### The maximum zone-centre phonon frequency without LO shift, minimum direct gap and elastic constant C11 of crystals of space group R3m

The maximum zone-centre phonon frequency without LO shift, minimum direct gap and elastic constant C11 of 11 crystals of space group R3m are listed below. They were computed with CP2K, using PBE+D3(BJ).

```
crystal  max. phonon at Γ, no LO shift (cm⁻¹)  minimum direct gap (eV)  C11 (GPa)
GaBSbAs                                 606.7                    0.805     162.13
InAlSb2                                 312.4                    0.396      84.44
Cd2TeSe                                 177.4                    0.210      67.59
GaInAsP                                 320.5                    0.270     118.67
GaAlP2                                  447.3                    1.897     164.88
LiAlTe2                                 437.7                    0.358      64.11
Al4AsP3                                 466.6                    2.268     155.56
GeSnP2                                  410.3                    0.751      94.22
GaInSe2                                 262.1                    0.318      75.09
LiAlSe2                                 467.0                    0.838      79.28
Al2SbAs                                 361.8                    0.486     112.58
```

The table shows a link between the two properties. A larger minimum direct gap mostly comes with a higher maximum zone-centre phonon frequency without LO shift. The tendency fails for GaAlP2 and GaBSbAs. Of the two, GaAlP2 has the larger minimum direct gap, with 1.897 eV against 0.805 eV. But the maximum zone-centre phonon frequency without LO shift of GaAlP2 is lower: 447.3 cm⁻¹ against 606.7 cm⁻¹. The maximum zone-centre phonon frequency without LO shift is highest for GaBSbAs, with 606.7 cm⁻¹. It is lowest for Cd2TeSe, with 177.4 cm⁻¹. If only the 3 crystals that contain indium are counted, the mean maximum zone-centre phonon frequency without LO shift is 298.3 cm⁻¹. The other crystals give a mean of 421.9 cm⁻¹.